We calculated the change in volume per atom and distance to the site's neighbours of 17 point defects in crystals that contain tin with r2SCAN+rVV10, using the unnamed code. The table collects the results.

```
crystal,crystal structure,defect,change in volume (%),mean distance to neighbours (Å)
Ca2SnO4,Pbam,"As-doped, cell of 28 atoms",6.30,2.6445
GeSn6C5,P3m1,"As-doped, cell of 36 atoms",3.87,2.5912
LaNi2SiSn,I4mm,"In-doped, cell of 25 atoms",2.57,2.7171
CuSn,NiAs type,"Au-doped, cell of 32 atoms",1.52,2.7366
Si2Ge3Sn,Cm,"Sb-doped, cell of 36 atoms",1.23,2.6084
ZnSnAs2,I-42d,"Bi-doped, cell of 32 atoms",1.22,2.7736
Si3Ge3Sn2,Cm,"Bi-doped, cell of 32 atoms",0.98,2.7177
Ba3SnO,Pm-3m,"N-doped, cell of 40 atoms",0.69,2.6828
SnO,P4/nmm,25% Tl,0.69,2.5037
Sn2AsPCl2,Pm,25% S,0.48,2.5603
Nb3Sn,Pm-3n,"Pb-doped, cell of 32 atoms",0.33,2.9864
GeSn,wurtzite,5.56% P,0.15,2.6319
TaSn2Se4S2,P3m1,"N-doped, cell of 36 atoms",-0.39,2.0352
Sn,diamond,"Mo-doped, cell of 32 atoms",-0.91,2.7147
BaSnO3,cubic perovskite,"Fe-doped, cell of 40 atoms",-1.46,1.9915
Ge2SnPbSe4,Pm,"12.5% Cl, +2.25% biaxial strain in the (001) plane",-2.00,2.9135
SnS2,CdI2 type,11.1% Li,-5.65,2.6055
```

Sorting by change in volume per atom does not bring the distance to the site's neighbours into any clear order. The distance to the site's neighbours ranges from 1.9915 Å for Fe-doped BaSnO3 up to 2.9864 Å for Pb-doped Nb3Sn.